Electron affinity, ionisation energy and minimum direct gap of films with (11-20) faces

Below are electron affinity, ionisation energy and minimum direct gap for 9 films with (11-20) faces. Every value is a calculated result. The calculations used HSE06 and were run in VASP. The calculations start from structures that had already been relaxed with PBE.

```
crystal             crystal structure                   film  electron affinity (eV)  ionisation energy (eV)  minimum direct gap (eV)
AlInSbAs(11-20)                   R3m                  6.6 Å                     4.4                     5.3                    1.093
Ga2In2AsPN2(11-20)                  –  8 Å, P at the surface                     4.4                     5.6                    1.209
In2SbP(11-20)                    P3m1                  6.7 Å                     4.1                     5.4                    1.699
Al3AsP2(11-20)                   P3m1                  7.9 Å                     4.1                     6.1                    2.181
MgCd2Te3(11-20)                  P3m1                  4.6 Å                     3.1                     6.1                    2.976
NaAgBrCl(11-20)                   R3m                  4.1 Å                     3.1                     7.5                    4.379
MgAl2N2(11-20)                   R-3m                  9.1 Å                     2.9                     4.4                    1.724
Ge(11-20)                    P6_3/mmc        6.1 Å, H-capped                     2.8                     5.4                    2.981
HfAl2PbO6(11-20)                P-3m1                  7.0 Å                     2.5                     5.4                    2.858
```

Sorting by electron affinity gives a rough picture of the minimum direct gap. Crystals with a larger electron affinity mostly have a smaller minimum direct gap. Compare NaAgBrCl(11-20) with HfAl2PbO6(11-20). The electron affinity is 3.1 eV for NaAgBrCl(11-20) and 2.5 eV for HfAl2PbO6(11-20), so it is larger for NaAgBrCl(11-20). The minimum direct gap is 4.379 eV for NaAgBrCl(11-20) and 2.858 eV for HfAl2PbO6(11-20), which is larger for NaAgBrCl(11-20). Of the crystals in the table, 3 contain indium. Their mean electron affinity is 4.3 eV. For the rest the mean is 3.1 eV.